**Outward shift of the neighbours and maximum shift of a host atom of silicon vacancies**

Calculations with r2SCAN in VASP give the outward shift of the neighbours and maximum shift of a host atom for the 17 silicon vacancies in the table below.

```
crystal   crystal structure                                                     defect  mean outward shift of neighbours (Å)  max. shift of a host atom (Å)
Si9Ge                   R3m                 Si vacancy (site 5 of 9), cell of 29 atoms                                 -0.16                           0.26
Si4Ge3Sn               P3m1       Si vacancy (next to 1 Ge and 3 Si), cell of 31 atoms                                 -0.57                           2.23
Si6GeC5                P31m                 Si vacancy (site 1 of 3), cell of 35 atoms                                  0.06                           1.83
Si                 P6_3/mmc                               Si vacancy, cell of 35 atoms                                 -0.10                           0.19
ZrSiC2                  R3m                               Si vacancy, cell of 27 atoms                                  0.45                           0.53
Si3Ge5                  R3m                 Si vacancy (site 3 of 3), cell of 31 atoms                                 -0.06                           0.45
SiGe                   Imm2                 Si vacancy (site 3 of 5), cell of 31 atoms                                 -0.07                           0.18
Si3Sn                 P-4m2                Si vacancy (next to 4 Si), cell of 31 atoms                                 -0.29                           0.36
TaW3Si8              P4/mmm  Si vacancy (next to 5 Si, 2 Ta and 3 W), cell of 23 atoms                                 -0.01                           0.11
Si7Ge                 I-42m                 Si vacancy (site 2 of 3), cell of 31 atoms                                 -0.08                           0.11
CoNiSi4              P4/mmm                               Si vacancy, cell of 23 atoms                                  0.00                           0.04
Si3Ge3N8               P31c                               Si vacancy, cell of 27 atoms                                  0.12                           0.31
Si11Ge                   Cm                Si vacancy (site 9 of 11), cell of 35 atoms                                 -0.10                           0.23
Si5Ge                Cmc2_1                 Si vacancy (site 5 of 5), cell of 35 atoms                                 -0.07                           0.46
Si10GeSn                 Cm                 Si vacancy (site 2 of 6), cell of 35 atoms                                 -0.21                           0.68
SiC                    Imm2                 Si vacancy (site 3 of 3), cell of 29 atoms                                  0.22                           0.30
CrSi2                P6_222                               Si vacancy, cell of 26 atoms                                 -0.04                           0.20
```

Of all the crystals in the table, the Si vacancy in Si4Ge3Sn has the largest maximum shift of a host atom, 2.23 Å, and the Si vacancy in CoNiSi4 the smallest, 0.04 Å. The outward shift of the neighbours and the maximum shift of a host atom do not appear to be related in any clear way here.